For 13 crystals of space group I4/mcm that contain oxygen, we calculated the lattice parameter a and band gap with PBEsol, using Quantum ESPRESSO 7.5, and gathered the results in the table.

```
crystal  a (Å)  band gap (eV)
Ba3SiO5  7.251            3.5
ZrPb3O5  6.925            1.5
SrTaO3   5.665            0.0
LaScO3   5.651            3.2
SrMoO3   5.583            0.0
MgHfO3   5.531            2.1
MgSnO3   5.496            1.6
SrTiO3   5.489            2.0
SrRuO3   5.483            0.0
CaMoO3   5.443            0.0
CaTiO3   5.341            2.4
MgTiO3   5.250            2.2
MgMnO3   5.100            0.4
```

Whatever the band gap, the lattice parameter a seems to go its own way in this table. Swap one element for the next one down its group and the band gap changes, but not always in the same direction: MgTiO3 2.2 eV, CaTiO3 2.4 eV, SrTiO3 2.0 eV.